For 19 films that contain cadmium I ran PBEsol calculations in VASP. The table gives the resulting mean nearest-neighbour distance and band gap.

| crystal | crystal structure | film | mean nearest-neighbour distance (Å) | band gap (eV) |
|---|---|---|---|---|
| ZrCd2(110) | I4/mmm | 8.8 Å | 2.99 | 0.000 |
| Sr3CaCd2P3Br3(110) | – | 9 Å, Cd at the surface | 2.93 | 0.000 |
| YCdPt(110) | I4mm | 10.3 Å | 2.84 | 0.000 |
| CdAg(11-20) | WC type | 9.0 Å | 2.83 | 0.000 |
| Cd3Au3Sn4Sb2(10-10) | – | 12 Å, Sb at the surface | 2.80 | 0.000 |
| Na2CdFeAs2(001) | P-4m2 | 7.2 Å | 2.78 | 0.000 |
| Al2CdSnSb4(010) | Cm | 11.2 Å | 2.69 | 0.348 |
| Cd2TeSe(100) | Pmn2_1 | 6.7 Å | 2.64 | 1.752 |
| ZnCd2Te2Se(11-20) | P3m1 | 8.8 Å | 2.60 | 1.403 |
| MgCdS2(110) | P4/mmm | 10.6 Å | 2.59 | 0.370 |
| Cd3Se2S(010) | Imm2 | 6.4 Å | 2.54 | 1.606 |
| CdHgTeS(11-20) | R3m | 4.4 Å | 2.54 | 1.563 |
| ZnCdAsI(11-20) | R3m | 6.6 Å | 2.49 | 1.591 |
| Cd2HgS3(11-20) | P3m1 | 8.3 Å | 2.47 | 1.285 |
| MgCd2S3(010) | Imm2 | 6.1 Å | 2.45 | 2.234 |
| CdCl2(001) | Pnnm | 5.8 Å | 2.43 | 2.534 |
| Be4CdSe5(100) | I-4m2 | 5.6 Å | 2.23 | 0.774 |
| Mg3ZnCd2O6(100) | – | 13 Å, Cd at the surface | 2.10 | 0.469 |
| V2CdO6(010) | C2/m | 3.6 Å | 1.74 | 2.500 |

ZrCd2(110) has the largest mean nearest-neighbour distance in the table, 2.99 Å. V2CdO6(010) has the smallest, 1.74 Å. Where the band gap is larger, the mean nearest-neighbour distance is mostly smaller.

Compare Cd2TeSe(100) and Mg3ZnCd2O6(100). The band gap of Cd2TeSe(100) is larger (1.752 eV against 0.469 eV), but its mean nearest-neighbour distance, 2.64 Å, is larger than that of Mg3ZnCd2O6(100), 2.10 Å. CdCl2(001) and V2CdO6(010) have nearly the same band gap, 2.534 eV and 2.500 eV, but clearly different mean nearest-neighbour distances: 2.43 Å and 1.74 Å.